Here is what I got for 11 films that contain germanium. The table lists their ionisation energy, electron affinity and band gap, all calculated with TPSS in VASP 6.6.1. The structures were relaxed beforehand with PBEsol, not with the method used for these values.

```
crystal	crystal structure	film	ionisation energy (eV)	electron affinity (eV)	band gap (eV)
Y2HfGeO7(010)	Cm	4.6 Å	4.9	1.5	3.368
Si3Ge2(110)	C2/m	7.7 Å, H-capped	4.9	3.3	1.544
GeSnTeSe(110)	P4mm	11.8 Å	4.3	3.7	0.647
SiGe3(10-10)	P6_3mc	13.7 Å, H-capped	4.4	3.7	0.689
Ge2TeS(010)	Cm	10.0 Å	4.7	4.1	0.580
SiGeO4(100)	P2_1	4.4 Å	8.4	4.1	4.325
GeSe(11-20)	R3m	15.7 Å	4.8	4.2	0.597
Ge4SnTe4Se(11-20)	R3m	6.3 Å	4.7	4.2	0.440
GeSe2(010)	Fdd2	21.6 Å	5.9	4.3	1.582
TiGeO4(001)	P2_1/c	4.9 Å	7.1	4.5	2.639
GeSnO4(100)	Cmmm	12.9 Å	8.0	7.1	0.920
```

As a rough trend, the entries with a higher ionisation energy also have a larger band gap. It doesn't hold for every pair. For GeSnO4(100) I get an ionisation energy of 8.0 eV and a band gap of 0.920 eV, for Y2HfGeO7(010) an ionisation energy of 4.9 eV and a band gap of 3.368 eV, so GeSnO4(100) has the higher ionisation energy but its band gap is smaller.